We calculate the density of states near the Fermi level and volume per atom of 12 crystals that contain niobium with PBEsol, using VASP, and collect the results in the table below. You do not need a calculation for the mean atomic mass, since the formula already gives it.

\begin{tabular}{lrrr}
\hline
crystal & DOS within 0.2 eV of the Fermi level (states/eV per atom) & mean atomic mass (u) & volume per atom (Å³) \\
\hline
NbRu3 (P6\_3/mmc) & 1.35 & 99.03 & 14.280 \\
NbPtMo2 (P4/mmm) & 1.00 & 119.97 & 15.672 \\
Hf5Nb (Pmm2) & 0.89 & 164.23 & 20.727 \\
NbNi3 (Pmmn) & 0.65 & 67.25 & 11.878 \\
NbAlCoCu (P4mm) & 0.62 & 60.59 & 13.021 \\
Nb3NiSi4 (Pm) & 0.49 & 56.22 & 14.426 \\
Ti2Nb3N5 (I4/mmm) & 0.44 & 44.45 & 10.051 \\
Ta2Nb2VN5 (Imm2) & 0.43 & 66.87 & 10.171 \\
NbVCN (R3m) & 0.42 & 42.47 & 9.783 \\
HfTa2Nb2N5 (I4/mmm) & 0.36 & 79.62 & 10.706 \\
NbSi3C4 (P-4m2) & 0.34 & 28.15 & 11.267 \\
TaNb4N5 (Amm2) & 0.10 & 62.26 & 10.647 \\
\hline
\end{tabular}

Of all entries, Hf5Nb shows the largest volume per atom (20.727 Å³) and NbVCN the smallest (9.783 Å³). As the density of states near the Fermi level rises, the volume per atom tends to rise too.

Compare Ti2Nb3N5 and NbSi3C4: the density of states near the Fermi level is 0.44 states/eV per atom for Ti2Nb3N5 and 0.34 states/eV per atom for NbSi3C4, while the volume per atom is 10.051 Å³ and 11.267 Å³. So Ti2Nb3N5 has the higher density of states near the Fermi level but a smaller volume per atom. You find a further exception in NbVCN and TaNb4N5. Although NbVCN has the higher density of states near the Fermi level, 0.42 states/eV per atom compared with 0.10 states/eV per atom for TaNb4N5, its volume per atom of 9.783 Å³ is smaller than the 10.647 Å³ of TaNb4N5. Averaged over the 5 crystals that contain nitrogen, the volume per atom comes to 10.272 Å³. The other crystals give a mean of 14.467 Å³.